For 8 crystals that contain hafnium, we calculated mean nearest-neighbour distance, density and formation energy with PBEsol in GPAW 26.7.0. The results are in the table.

```
crystal	mean nearest-neighbour distance (Å)	density (g/cm³)	formation energy (eV/atom)
Sc2HfGeO7 (Cm)	1.89	5.1	-3.0124
ZrHfTiSiO8 (I-4m2)	1.79	5.7	-3.2072
HfS2 (fluorite)	2.67	6.9	-1.3010
HfSn3O8 (P-4m2)	2.04	8.1	-2.0915
HfNbO4 (P-4m2)	2.06	8.8	-2.9642
HfMo5N6 (P-6m2)	2.14	10.2	-0.5634
HfB2 (P6/mmm)	2.04	11.3	-1.0773
ZrHf3Re8 (P3m1)	2.72	17.3	-0.3668
```

ZrHf3Re8 has the highest density, at 17.3 g/cm³. Sc2HfGeO7 has the lowest density, at 5.1 g/cm³. A higher density tends to go with a higher formation energy. Not all crystals follow this. HfNbO4 has a higher density than HfS2, 8.8 g/cm³ against 6.9 g/cm³. Its formation energy, -2.9642 eV/atom, is still lower than the -1.3010 eV/atom of HfS2. For the 4 crystals that contain oxygen, the density averages 6.9 g/cm³. The remaining crystals average 11.4 g/cm³.